Crystals that contain gold: volume per atom and density

Below are the volume per atom and density of 9 crystals that contain gold. They were calculated with PBE. The program was VASP 6.6.1. The mean atomic mass is not a result of the calculations. It follows from the formula of each crystal.

\begin{tabular}{lrrrr}
\hline
crystal & structure & mean atomic mass (u) & volume per atom (Å³) & density (g/cm³) \\
\hline
AuRh2 & I4/mmm & 134 & 15.4 & 14.47 \\
AuW2N3 & P6mm & 101 & 11.7 & 14.30 \\
Au4S & P-43m & 164 & 20.6 & 13.21 \\
CuAu & P6/mmm & 130 & 17.1 & 12.65 \\
AlAu2 & fluorite & 140 & 19.0 & 12.28 \\
AuSn & NiAs type & 158 & 23.7 & 11.06 \\
Au2S2O & Immm & 95 & 15.7 & 10.01 \\
AuGe7 & Fm-3m & 88 & 19.4 & 7.55 \\
Ca4Au & Pm-3m & 71 & 39.1 & 3.03 \\
\hline
\end{tabular}

In most cases, the crystal with the larger volume per atom has the lower density. Au4S and Au2S2O form an exception. Au4S has the larger volume per atom of the two, with 20.6 Å³ against 15.7 Å³. Its density, however, is higher, with 13.21 g/cm³ against 10.01 g/cm³. Au4S has more volume per atom than Au2S2O. One might expect it to be less dense. Yet its mean atomic mass is 164 u, while that of Au2S2O is 95 u. Because density is mean atomic mass over volume per atom, the heavier atoms make Au4S denser. The tendency also fails for AuSn and AuGe7. Here AuSn has a larger volume per atom (23.7 Å³ versus 19.4 Å³). Its density, however, is higher (11.06 g/cm³ versus 7.55 g/cm³). AuSn is denser than AuGe7, although its volume per atom is larger. The reason is the atomic mass. The mean atomic mass of AuSn is 158 u, against 88 u for AuGe7. Since density is mean atomic mass over volume per atom, this explains the difference.